Crystals that contain tungsten and their volume per atom and density

For 14 crystals that contain tungsten we calculated the volume per atom and density with PBE in VASP 6.6.1, and the table collects those values. The mean atomic mass is set by the formula alone, and the calculations don't enter into it.

\begin{tabular}{lrrr}
\hline
crystal & mean atomic mass (u) & volume per atom (Å³) & density (g/cm³) \\
\hline
WSi5 (F-43m) & 54.04 & 14.1 & 6.39 \\
W2O3F3 (Pmm2) & 59.08 & 15.3 & 6.42 \\
WS2 (I-4m2) & 82.65 & 16.2 & 8.45 \\
WB5 (F-43m) & 39.65 & 7.6 & 8.63 \\
CsW2P2 (I4/mmm) & 112.51 & 20.9 & 8.94 \\
TiTaAlWC4 (P1) & 60.96 & 10.4 & 9.75 \\
WC3 (P6\_3/mmc) & 54.97 & 9.3 & 9.84 \\
WPb3 (P6\_3/mmc) & 201.36 & 25.8 & 12.95 \\
WSn (CsCl type) & 151.28 & 18.5 & 13.60 \\
SrW3 (I4/mmm) & 159.78 & 19.1 & 13.87 \\
LuW3B (P4mm) & 147.46 & 16.3 & 14.99 \\
TaW (rock salt) & 182.39 & 19.4 & 15.58 \\
TlW (CsCl type) & 194.11 & 19.1 & 16.91 \\
W3Bi (I4/mmm) & 190.12 & 18.0 & 17.59 \\
\hline
\end{tabular}

For volume per atom, the two ends are WPb3 at 25.8 Å³ and WB5 at 7.6 Å³. If you sort by mean atomic mass, you'll see that the volume per atom mostly goes up along with it, so a higher mean atomic mass tends to come with a larger volume per atom. Not every crystal fits, though. W3Bi has a mean atomic mass of 190.12 u against 112.51 u for CsW2P2, but its volume per atom, at 18.0 Å³, is smaller than the 20.9 Å³ of CsW2P2.